Calculations with HSE06@PBE in GPAW 26.7.0 yield the ionisation energy and electron affinity of 9 sheets that contain sulfur, which the table collects. Before these calculations, the structures were relaxed with rev-vdW-DF2.

```
crystal           form  ionisation energy (eV)  electron affinity (eV)
Ge2Sb2S5  single layer                     5.7                   4.749
PtS2          2 layers                     6.2                   4.619
GeSnS2        2 layers                     4.9                   3.713
WS2           3 layers                     5.4                   3.685
CdSnP2S6      2 layers                     6.0                   3.682
GeSnSeS   single layer                     5.0                   3.562
Ge2SeS        4 layers                     5.0                   3.368
SnS           5 layers                     4.7                   3.330
Sn4SeS3   single layer                     4.5                   3.068
```

Crystals with a higher ionisation energy tend to have a larger electron affinity as well, though not without exception. CdSnP2S6 and GeSnS2 go against this tendency: CdSnP2S6 has the higher ionisation energy of the two (6.0 eV against 4.9 eV), yet its electron affinity, 3.682 eV, is smaller than that of GeSnS2, 3.713 eV. The mean ionisation energy is 4.8 eV for the 3 crystals that contain selenium and 5.5 eV for the others.